Calculated band gap on the k-point mesh and maximum atomic spin moment of crystals that contain iron

Using VASP with r2SCAN, we calculated the band gap on the k-point mesh and maximum atomic spin moment of 11 crystals that contain iron. The table summarizes the values. The crystal structures had been relaxed with PBE+U before these calculations were run. A gap below 0.1 eV counts as zero. The mean atomic mass column follows from the chemical formula and does not depend on the calculations.

| crystal | gap on the k-point mesh (eV) | max. spin moment of an atom (μB) | mean atomic mass (u) |
|---|---|---|---|
| Cs2FeO2 (Ibam) | 0.46 | 3.5 | 70.7 |
| Rb2Fe3O4 (C2/c) | 0.00 | 3.5 | 44.7 |
| LiFeWO4 (P4_322) | 0.00 | 3.6 | 44.4 |
| RbKFeF4 (P4/mmm) | 1.29 | 3.7 | 36.6 |
| RbZn3FeF9 (P-6c2) | 0.14 | 3.7 | 36.3 |
| K9TiFe2F18 (P-3m1) | 0.00 | 4.0 | 28.4 |
| Li4FeOsO6 (C2) | 1.27 | 4.0 | 30.8 |
| TiFe2O5 (Cmcm) | 1.38 | 4.1 | 29.9 |
| LiFe5O4F8 (Cmmm) | 1.09 | 4.1 | 27.9 |
| Rb2ZnFe3F12 (C2/m) | 0.00 | 4.2 | 35.1 |
| Na2MnFeO3 (P2_12_12_1) | 0.00 | 4.4 | 29.3 |

In this table, the mean atomic mass and the band gap on the k-point mesh show no clear relation to each other. The mean atomic mass of RbKFeF4 (36.6 u) is close to that of RbZn3FeF9 (36.3 u), but the band gap on the k-point mesh is clearly different, at 1.29 eV against 0.14 eV.